Each row of the table is one of 14 crystals that contain bismuth, and the columns give the entropy at 298 K and Young's modulus. All values come from calculations with PBEsol, run in VASP.

| crystal | structure | entropy at 298 K (J/(K·mol of atoms)) | Young's modulus (GPa) |
|---|---|---|---|
| Tl2Bi2Te3Se | Cm | 54 | 52 |
| TlBiSe2 | R-3m | 51 | 58 |
| Bi4Se3 | R-3m | 49 | 54 |
| La4Bi3Sb | Pm-3m | 46 | 73 |
| CaAuBi | half-Heusler | 45 | 74 |
| BaMg2Bi2 | P-3m1 | 43 | 56 |
| Sr2CaBiN | P4/mmm | 38 | 99 |
| YNiBi | half-Heusler | 37 | 138 |
| Bi2TeO2 | I4/mmm | 36 | 100 |
| MgNiBi | half-Heusler | 36 | 100 |
| ScNiBi | half-Heusler | 34 | 150 |
| TaSiBi | P4/nmm | 33 | 203 |
| AlBiO3 | R3c | 20 | 206 |
| BiPO4 | I4_1/a | 19 | 93 |

Looking at the entropy at 298 K and the Young's modulus side by side, one tends to fall as the other rises. Not every pair follows the trend. YNiBi, whose entropy at 298 K is higher than that of BiPO4 (37 J/(K·mol of atoms) versus 19 J/(K·mol of atoms)), has a Young's modulus of 138 GPa, which is higher than the 93 GPa found for BiPO4. Of all crystals in the table, AlBiO3 has the highest Young's modulus (206 GPa) and Tl2Bi2Te3Se the lowest (52 GPa). Averaged over the 3 crystals that contain selenium, the Young's modulus is 55 GPa. For the remaining crystals the mean is 117 GPa.